### Energy above the bulk, mean nearest-neighbour distance and layer spacing of sheets that contain selenium from calculation

Calculations with MACE-MPA-0+D3(BJ) in MACE provided the energy above the bulk, mean nearest-neighbour distance and layer spacing of the 18 sheets that contain selenium listed here.

```
crystal           form  energy above the bulk (J/m²)  mean nearest-neighbour distance (Å)  layer spacing (Å)
Al2GaInTeSe3  4 layers                         0.255                               2.5019               8.21
In6Se5S       2 layers                         0.283                               2.6321               8.55
Bi3AsSe6      2 layers                         0.346                               2.7894               9.43
Sn2SeS3       3 layers                         0.362                               2.5994               5.75
GeSn3Se8      2 layers                         0.387                               2.6604               6.01
BiSbTeSe2     3 layers                         0.395                               2.9081               9.64
InSb3Te3Se3   2 layers                         0.422                               2.8591               9.60
Bi2Te2Se      3 layers                         0.436                               3.0550              10.09
Bi2Sb2Te3Se3  2 layers                         0.436                               2.9242               9.79
Sb2TeSe2      2 layers                         0.441                               2.9041               9.51
HfSeS         4 layers                         0.441                               2.5762               5.89
ZrSe2         3 layers                         0.443                               2.6927               6.09
ZrSeS         5 layers                         0.451                               2.6033               5.95
ZrHf2Se6      2 layers                         0.462                               2.6694               6.06
Hf2Se3S       3 layers                         0.474                               2.5970               5.96
Hf3Se5S       2 layers                         0.474                               2.6041               5.99
MoTeSe        3 layers                         0.617                               2.6054               6.65
Cu2Bi2SeSO2   2 layers                         2.293                               2.3460               8.49
```

Crystals with a larger mean nearest-neighbour distance mostly have a larger layer spacing as well. Hf3Se5S does not follow this tendency: its mean nearest-neighbour distance is larger than that of Cu2Bi2SeSO2 (2.6041 Å compared with 2.3460 Å), yet its layer spacing is smaller (5.99 Å compared with 8.49 Å). Another case is GeSn3Se8, whose mean nearest-neighbour distance (2.6604 Å) is larger than that of Al2GaInTeSe3 (2.5019 Å), while its layer spacing (6.01 Å) is smaller than that of Al2GaInTeSe3 (8.21 Å). A similar mean nearest-neighbour distance does not imply a similar layer spacing: In6Se5S and GeSn3Se8 have 2.6321 Å and 2.6604 Å in the first, but 8.55 Å and 6.01 Å in the second. Among these crystals, the mean nearest-neighbour distance is largest for Bi2Te2Se, at 3.0550 Å, and smallest for Cu2Bi2SeSO2, at 2.3460 Å.